**Point defects in crystals that contain titanium: distance to the site's neighbours, density of states near the Fermi level and change in volume per atom**

The distance to the site's neighbours, density of states near the Fermi level and change in volume per atom given here for 14 point defects in crystals that contain titanium came from r2SCAN calculations run in VASP.

```
crystal     crystal structure                                           defect  mean distance to neighbours (Å)  DOS within 0.4 eV of the Fermi level (states/eV per atom)  change in volume (%)
Ti7Nb3Si6               P-62m                       Sc-doped, cell of 32 atoms                            3.052                                                       0.74                   1.1
TiAg                   P4/nmm                                         12.5% In                            2.949                                                       0.54                   1.6
TiTaAl6                  Cmmm                       Mo-doped, cell of 32 atoms                            2.793                                                       0.28                  -0.8
TiIr3              Cu3Au type                       Nb-doped, cell of 32 atoms                            2.742                                                       0.67                   0.5
ZrTi2TaSi8               Pmm2                                         3.12% Sb                            2.717                                                       0.35                   1.7
TiSi2                    Fddd                                         8.33% Nb                            2.695                                                       0.32                   0.3
TiAl2NiCu4               Pmmm  12.5% Ge, +1% biaxial strain in the (010) plane                            2.661                                                       0.54                   0.3
Cs2TiPCl                P-6m2                       As-doped, cell of 35 atoms                            2.583                                                       0.47                   0.9
TiNiSi                   Pnma                                           25% Ga                            2.521                                                       0.59                   1.8
TiB2                   P6/mmm                       Sc-doped, cell of 24 atoms                            2.420                                                       0.12                   2.0
Ti2O3                    R-3c                                          16.7% F                            2.263                                                       0.35                   2.1
HfTiN2                 P4/mmm                                            25% W                            2.202                                                       0.35                  -1.8
TiN                 rock salt                       Rh-doped, cell of 32 atoms                            2.162                                                       0.46                   0.6
Ti6CN5                   P2/m                                          16.7% V                            2.111                                                       0.41                  -1.7
```

The distance to the site's neighbours and the change in volume per atom showed no clear relation in this table. The mean change in volume per atom was -1.0 % for the 3 crystals that contain nitrogen and 1.0 % for the rest. Of all entries, Ti2O3 with 16.7% F had the largest change in volume per atom, at 2.1 %, and HfTiN2 with 25% W the smallest, at -1.8 %.